The table lists minimum direct gaps for 15 crystals that contain calcium, calculated with PBE+D3(BJ) in CP2K. Structures were relaxed beforehand with PBEsol. Unlike the other columns, mean atomic mass follows directly from the formula.

| crystal | mean atomic mass (u) | minimum direct gap (eV) |
|---|---|---|
| CaCd2Sb2 (P-3m1) | 102 | 0.4 |
| Ca3Sb2 (P-3m1) | 73 | 0.9 |
| Ca2SeS (R-3m) | 48 | 3.0 |
| Ca6SbPN2 (P4/mmm) | 42 | 0.5 |
| Ca2SnO4 (Pbam) | 38 | 2.9 |
| Ca6AsPN2 (P4/mmm) | 37 | 0.7 |
| Ca3NCl3 (Pm-3m) | 34 | 1.4 |
| SrCaF4 (P4/mmm) | 34 | 7.1 |
| SrCa2F6 (I4/mmm) | 31 | 7.3 |
| Ca2As2O7 (C2/m) | 31 | 3.5 |
| CaLiSnHO4 (P2_1) | 29 | 2.9 |
| Ca2SiO4 (P2_1/c) | 25 | 4.9 |
| CaLiGeHO4 (P2_1) | 23 | 4.3 |
| CaCO3 (R-3c) | 20 | 5.1 |
| CaLiSiHO4 (P2_1) | 18 | 5.3 |

SrCa2F6 has the largest minimum direct gap in the table, 7.3 eV, and CaCd2Sb2 the smallest, 0.4 eV. The minimum direct gap and the mean atomic mass tend to move in opposite directions across the table.

Compare SrCaF4 with CaLiGeHO4: minimum direct gap 7.1 eV and 4.3 eV, mean atomic mass 34 u and 23 u. Here the larger minimum direct gap comes with the higher mean atomic mass. The series CaLiSiHO4 5.3 eV, CaLiGeHO4 4.3 eV, CaLiSnHO4 2.9 eV shows the minimum direct gap falling steadily down the group.

These results say nothing about whether each crystal can be made. Some exist only on paper so far.